Formation energy, mean nearest-neighbour distance and density in crystals that contain niobium

The formation energy, mean nearest-neighbour distance and density shown here were calculated for 16 crystals that contain niobium with VASP 6.6.1 at the PBEsol level.

| crystal | structure | formation energy (eV/atom) | mean nearest-neighbour distance (Å) | density (g/cm³) |
|---|---|---|---|---|
| Ti3NbSi2Ge2 | Pmmm | -0.5066 | 2.5955 | 5.985 |
| ZrNb3Si4 | Pmm2 | -0.4542 | 2.6042 | 6.290 |
| Nb3Ga | Pm-3n | -0.2104 | 2.6344 | 8.633 |
| NbO2 | I4/mmm | -2.5860 | 1.9404 | 5.196 |
| BaSrNbBiO6 | I-4 | -2.5780 | 2.1554 | 6.888 |
| Nb2RuN3 | P-62m | -0.4793 | 2.1792 | 8.752 |
| MgNb2O6 | Cmmm | -2.7872 | 1.9443 | 4.950 |
| ScNbSi2 | Pmn2_1 | -0.8115 | 2.5200 | 4.995 |
| TaNb7N8 | Fmm2 | -1.3766 | 2.2100 | 9.198 |
| Na4ScNbN4 | P2/m | -0.6442 | 2.2207 | 2.970 |
| ZrNbO4 | R-3m | -2.9694 | 2.1448 | 6.561 |
| Nb6Si2CO3 | C2 | -0.9371 | 2.2633 | 7.324 |
| TaNb5As6 | P-6m2 | -0.7209 | 2.6083 | 8.847 |
| NbSiO4 | I4_1md | -2.5946 | 1.8027 | 5.275 |
| NbRu | WC type | 0.0432 | 2.7371 | 10.518 |
| KCaZrNbO6 | F-43m | -2.9636 | 2.1614 | 4.506 |

Most crystals with a larger mean nearest-neighbour distance also have a higher formation energy, with some exceptions. ScNbSi2 and Nb2RuN3 go against this. ScNbSi2 has the larger mean nearest-neighbour distance (2.5200 Å against 2.1792 Å), yet its formation energy, -0.8115 eV/atom, is lower than that of Nb2RuN3, -0.4793 eV/atom. The highest formation energy belongs to NbRu with 0.0432 eV/atom, the lowest formation energy to ZrNbO4 with -2.9694 eV/atom.